# Films that contain indium compared by surface energy, mean nearest-neighbour distance and band gap

The table covers 10 films that contain indium. For each one it lists the surface energy, mean nearest-neighbour distance and band gap, as calculated in the unnamed plane-wave code with PBEsol.

\begin{tabular}{lrrrrr}
\hline
crystal & crystal structure & film & surface energy (J/m²) & mean nearest-neighbour distance (Å) & band gap (eV) \\
\hline
InP(001) & rock salt & 16.4 Å & 0.5 & 2.6955 & 0.000 \\
Ga3In3Sb2As4(010) & Cm & 6.4 Å & 0.6 & 2.5333 & 0.000 \\
In4Ni(110) & Ccce & 5.4 Å & 0.6 & 2.5760 & 0.000 \\
Ga3In2As5(100) & I-4m2 & 8.2 Å & 0.6 & 2.4816 & 0.864 \\
AlGa2In3P6(100) & C2 & 6.0 Å & 0.8 & 2.3859 & 0.719 \\
Hf2In5(100) & P4/mbm & 15.3 Å & 1.4 & 2.9686 & 0.000 \\
InNiAg(100) & I4mm & 4.7 Å & 1.4 & 2.6021 & 0.000 \\
GaInN2(010) & Cm & 8.4 Å & 1.5 & 1.9608 & 0.794 \\
Hf2InPt2Sb(110) & I-42d & 6.7 Å & 1.9 & 2.6839 & 0.000 \\
Nb8In(100) & I4/mmm & 4.9 Å & 2.8 & 2.6787 & 0.000 \\
\hline
\end{tabular}

As a rule, the crystals with a larger band gap have a smaller mean nearest-neighbour distance, though the rule is not strict. A counterexample is Ga3In2As5(100), which has a larger band gap than AlGa2In3P6(100) (0.864 eV against 0.719 eV) and still a mean nearest-neighbour distance that is larger (2.4816 Å against 2.3859 Å).